# Calculated formation energy, volume per atom and density for crystals that contain magnesium

For 11 crystals that contain magnesium I computed the formation energy, volume per atom and density with MACE-MPA-0 in MACE, and the results are collected in the table below. Unlike the other columns, the mean atomic mass is simply worked out from the formula. As with any calculation of this kind, it remains open whether all of these crystals can be made, and some of them exist only on paper.

<table>
<tr><th>crystal</th><th>structure</th><th>mean atomic mass (u)</th><th>formation energy (eV/atom)</th><th>volume per atom (Å³)</th><th>density (g/cm³)</th></tr>
<tr><td>Mg5Au</td><td>R32</td><td>53</td><td>-0.19</td><td>20.4</td><td>4.3</td></tr>
<tr><td>MgCd5O6</td><td>P31m</td><td>57</td><td>-1.41</td><td>16.1</td><td>5.9</td></tr>
<tr><td>MgZn2Ag</td><td>Heusler</td><td>66</td><td>-0.07</td><td>16.6</td><td>6.6</td></tr>
<tr><td>Ba2Mg</td><td>I4/mcm</td><td>100</td><td>0.01</td><td>50.4</td><td>3.3</td></tr>
<tr><td>MgZnCdO3</td><td>P1</td><td>42</td><td>-1.80</td><td>13.8</td><td>5.0</td></tr>
<tr><td>SrMg3</td><td>Fm-3m</td><td>40</td><td>-0.01</td><td>28.2</td><td>2.4</td></tr>
<tr><td>Mg5Se2S3</td><td>R3m</td><td>38</td><td>-1.34</td><td>24.9</td><td>2.5</td></tr>
<tr><td>Mg2SiGeAs4</td><td>I-4</td><td>56</td><td>-0.29</td><td>24.8</td><td>3.8</td></tr>
<tr><td>MgGeSbAs</td><td>Ama2</td><td>73</td><td>-0.12</td><td>29.0</td><td>4.2</td></tr>
<tr><td>La2MgSnO6</td><td>P4/mmm</td><td>52</td><td>-2.81</td><td>13.0</td><td>6.6</td></tr>
<tr><td>LaLuMgS4</td><td>I4mm</td><td>67</td><td>-1.62</td><td>22.3</td><td>5.0</td></tr>
</table>

The density and the volume per atom broadly run against each other here: where the first is higher, the second is usually smaller. The trend breaks for MgZn2Ag relative to MgZnCdO3, where a higher density (6.6 g/cm³ rather than 5.0 g/cm³) comes with a volume per atom that is larger, namely 16.6 Å³ rather than 13.8 Å³. What makes MgZn2Ag the denser crystal, despite its larger volume per atom, is its mean atomic mass of 66 u, compared with 42 u for MgZnCdO3. Since density is mean atomic mass over volume per atom, the heavier atoms are the reason. Ba2Mg and SrMg3 also go against the trend: Ba2Mg has the higher density (3.3 g/cm³ against 2.4 g/cm³), yet its volume per atom is larger, at 50.4 Å³ compared with 28.2 Å³ for SrMg3. The reason Ba2Mg ends up denser than SrMg3 despite taking more volume per atom is simply that its mean atomic mass is higher, 100 u compared with 40 u. Density is the mean atomic mass over the volume per atom, so the heavier atoms outweigh the extra room.